A table of mean nearest-neighbour distance and density for crystals of space group C2/m that contain oxygen

Here we summarize PET-OMat-S calculations in UPET of the mean nearest-neighbour distance and density for 16 crystals of space group C2/m that contain oxygen.

| crystal | mean nearest-neighbour distance (Å) | density (g/cm³) |
|---|---|---|
| ScTaPb2O6 | 2.1433 | 8.921 |
| Lu2O3 | 2.1821 | 10.161 |
| NbV2FeO8 | 1.9684 | 4.781 |
| Co2PbAs2H2O10 | 1.6230 | 5.482 |
| LaGa2Ag3O6 | 2.0945 | 6.659 |
| Ti4Pb2O9F2 | 2.0090 | 5.971 |
| TiTa2NbO8 | 2.0307 | 7.354 |
| LaYO3 | 2.3062 | 6.000 |
| Li5SbO5 | 1.9834 | 3.565 |
| TiO | 2.0463 | 4.881 |
| Si3SnO8 | 1.8165 | 5.052 |
| SnO2 | 2.0178 | 5.718 |
| Sr2MnTeO6 | 2.0948 | 5.570 |
| La4Y2O9 | 2.3383 | 6.217 |
| NaLiCo2O4 | 1.9975 | 4.912 |
| Sc2Si2O7 | 1.7241 | 3.293 |

The density spans from 3.293 g/cm³ for Sc2Si2O7 to 10.161 g/cm³ for Lu2O3. As a rule, the density is higher where the mean nearest-neighbour distance is larger, with some exceptions. The trend does not hold for Li5SbO5 and Co2PbAs2H2O10. With 1.9834 Å against 1.6230 Å, Li5SbO5 has the larger mean nearest-neighbour distance, and still its density, at 3.565 g/cm³, is lower than that of Co2PbAs2H2O10, at 5.482 g/cm³.